## Minimum direct gap, volume per atom and density of crystals that contain indium

Calculations with PBEsol in Quantum ESPRESSO 7.5 gave the minimum direct gap, volume per atom and density of 12 crystals that contain indium, which are collected in the table. Mean atomic masses follow from the formulas alone and are not part of the computed results.

```
crystal     structure  minimum direct gap (eV)  volume per atom (Å³)  density (g/cm³)  mean atomic mass (u)
InB3N4          P-43m                      3.4                 7.965             5.30                  25.4
YAl2InO6           Cm                      3.1                12.301             4.77                  35.4
Zn2Ga3InO8       R-3m                      2.0                10.933             6.32                  41.6
YAlIn2O6           R3                      2.5                11.952             6.13                  44.2
LiInC        P6_3/mmc                      0.3                14.679             5.04                  44.6
Al2GaInP4       I-42m                      1.6                21.465             3.50                  45.3
LaMgInO4         I4mm                      1.6                12.515             6.48                  48.9
CsRbInAgF6      F-43m                      1.8                17.957             5.13                  55.5
Y2InN3         I4/mmm                      0.7                13.787             6.72                  55.8
In2AgF3         P-3m1                      1.1                17.133             6.37                  65.8
AlGaInAs3        P3m1                      0.1                24.536             4.92                  72.7
AlIn2As3        I-4m2                      0.2                26.282             5.07                  80.2
```

Among these crystals the minimum direct gap is largest for InB3N4 (3.4 eV) and smallest for AlGaInAs3 (0.1 eV). As a tendency, the crystals whose mean atomic mass is higher show a smaller minimum direct gap. One departure from this concerns CsRbInAgF6 and LiInC. Although the mean atomic mass of CsRbInAgF6 is higher, at 55.5 u against 44.6 u, its minimum direct gap is larger, at 1.8 eV against 0.3 eV. A nearly equal mean atomic mass (44.2 u for YAlIn2O6, 44.6 u for LiInC) does not bring an equal minimum direct gap here: the values are 2.5 eV and 0.3 eV. Whether each of these crystals can actually be prepared is not established by such calculations. Some are known only as computed structures.